For 10 crystals of three elements the calculated degree of spin polarisation near the Fermi level and density are given below. The calculations used PBE and were run in GPAW 26.7.0.

| crystal | structure | degree of spin polarisation (%) | density (g/cm³) |
|---|---|---|---|
| MnNi2Pt | C2/m | 47 | 11.80 |
| Co2NiRh | P3m1 | 49 | 9.67 |
| MnZnPd2 | Pmmm | 15 | 9.40 |
| CoPdB | Fmmm | 49 | 9.27 |
| Mn3Ni3Ge2 | R-3m | 12 | 8.52 |
| MnFe4Ni2 | R-3m | 19 | 8.08 |
| VNiAs | half-Heusler | 81 | 6.89 |
| Mn3ZnTe4 | P-3m1 | 3 | 6.66 |
| Al3Co4Si | R3 | 1 | 6.02 |
| Nb2MnSi6 | C222 | 50 | 5.46 |

VNiAs has the highest degree of spin polarisation near the Fermi level here, at 81 %, and Al3Co4Si the lowest, at 1 %. Degree of spin polarisation near the Fermi level and density do not appear to be connected in any clear way here.

With PBE, calculated volumes tend to be slightly larger than measured ones. The densities are therefore slightly too low.